## Results for films that contain arsenic: electron affinity and band gap

The table below lists the electron affinity and band gap of 7 films that contain arsenic, all of which I calculated with PBE in ABINIT.

```
crystal             crystal structure                     film  electron affinity (eV)  band gap (eV)
Al2Ga2AsP3(010)                    Cm                    3.9 Å                    3.76           2.04
Al2Ga3As3P2(11-20)                R3m                    4.0 Å                    3.65           1.84
AlGa3AsP3(010)                     Cm                    9.8 Å                    4.33           1.00
AlGa3As2P2(010)                    Cm                    9.9 Å                    4.28           0.92
Al5As3P2(110)                       –   10 Å, P at the surface                    4.59           0.83
AlAs(110)                           –  10 Å, As at the surface                    4.52           0.81
AlB2AsP2(11-20)                  P3m1                    7.0 Å                    4.63           0.77
```

In general I found that a larger band gap goes together with a smaller electron affinity, but not in every case. For Al2Ga2AsP3(010) and Al2Ga3As3P2(11-20), the relation is reversed. The band gap of Al2Ga2AsP3(010) is larger (2.04 eV against 1.84 eV), but its electron affinity is larger (3.76 eV against 3.65 eV).